Below are calculated values of the formation energy, mean nearest-neighbour distance and density for 11 crystals that contain tin. The method is PW91, and the program is VASP. PW91 usually gives volumes slightly larger than measured. Densities are therefore slightly too low.

```json
[
  {"crystal": "Si3Sn", "structure": "Fmm2", "formation energy (eV/atom)": 0.201, "mean nearest-neighbour distance (Å)": 2.43, "density (g/cm³)": 3.329},
  {"crystal": "Si2Sn", "structure": "P-3m1", "formation energy (eV/atom)": 0.205, "mean nearest-neighbour distance (Å)": 2.48, "density (g/cm³)": 3.888},
  {"crystal": "Si2GeSn", "structure": "Fmm2", "formation energy (eV/atom)": 0.182, "mean nearest-neighbour distance (Å)": 2.47, "density (g/cm³)": 3.912},
  {"crystal": "Si3Ge4Sn", "structure": "P-4m2", "formation energy (eV/atom)": 0.067, "mean nearest-neighbour distance (Å)": 2.47, "density (g/cm³)": 4.282},
  {"crystal": "SiGeSn2", "structure": "P-4m2", "formation energy (eV/atom)": 0.095, "mean nearest-neighbour distance (Å)": 2.66, "density (g/cm³)": 4.820},
  {"crystal": "Ge3Sn", "structure": "Fmm2", "formation energy (eV/atom)": 0.108, "mean nearest-neighbour distance (Å)": 2.56, "density (g/cm³)": 4.876},
  {"crystal": "SiSn2C", "structure": "P-4m2", "formation energy (eV/atom)": 0.662, "mean nearest-neighbour distance (Å)": 2.37, "density (g/cm³)": 5.233},
  {"crystal": "MgZnSnO4", "structure": "Imma", "formation energy (eV/atom)": -1.915, "mean nearest-neighbour distance (Å)": 2.03, "density (g/cm³)": 5.472},
  {"crystal": "BaSnCO", "structure": "P3m1", "formation energy (eV/atom)": -0.679, "mean nearest-neighbour distance (Å)": 2.26, "density (g/cm³)": 5.581},
  {"crystal": "BaSrTiSnO6", "structure": "Pmmm", "formation energy (eV/atom)": -2.728, "mean nearest-neighbour distance (Å)": 2.17, "density (g/cm³)": 6.019},
  {"crystal": "BaHf2SnO6", "structure": "P4/mmm", "formation energy (eV/atom)": -2.997, "mean nearest-neighbour distance (Å)": 2.25, "density (g/cm³)": 8.129}
]
```

At the top of the range in density stands BaHf2SnO6, with 8.129 g/cm³. At the bottom stands Si3Sn, with 3.329 g/cm³. In most cases, a higher formation energy goes with a lower density. Compare SiSn2C with Si2GeSn. The formation energy is higher for SiSn2C (0.662 eV/atom) than for Si2GeSn (0.182 eV/atom). Still, the density of SiSn2C is higher, at 5.233 g/cm³ against 3.912 g/cm³. The density averages 6.576 g/cm³ over the 3 crystals that contain barium. Over the rest it averages 4.476 g/cm³.